Table of calculated change in volume per atom and distance to the site's neighbours: point defects in crystals that contain silicon

The table lists the change in volume per atom and distance to the site's neighbours of 9 point defects in crystals that contain silicon, calculated with PBE in Quantum ESPRESSO.

```
crystal,crystal structure,defect,change in volume (%),mean distance to neighbours (Å)
TiPtSi,half-Heusler,"Co-doped, cell of 24 atoms",-1.91,2.431
TiSiO4,Pnc2,"V-doped, cell of 24 atoms",-0.62,1.942
ZrTiSi2,Pmn2_1,"12.5% Hf, −3% biaxial strain in the (001) plane",-0.05,2.739
WSi2,I4/mmm,"Nb-doped, −2.4% biaxial strain in the (001) plane, cell of 27 atoms",0.57,2.614
Si2GeN4,I-42d,"V-doped, cell of 28 atoms",0.64,1.885
HfNi2Si2,I4/mmm,"25% Ga, −1.6% biaxial strain in the (001) plane",1.83,2.343
HfSiC2,P3m1,25% Ga,2.31,2.041
TiSi2,Fddd,25% Ga,4.35,2.718
Si5Ge3,P-43m,20% In,8.93,2.564
```

Sorting by change in volume per atom leaves the distance to the site's neighbours without a recognizable pattern. Co-doped TiPtSi marks the lower end of the change in volume per atom values with -1.91 %, and Si5Ge3 with 20% In the upper end with 8.93 %.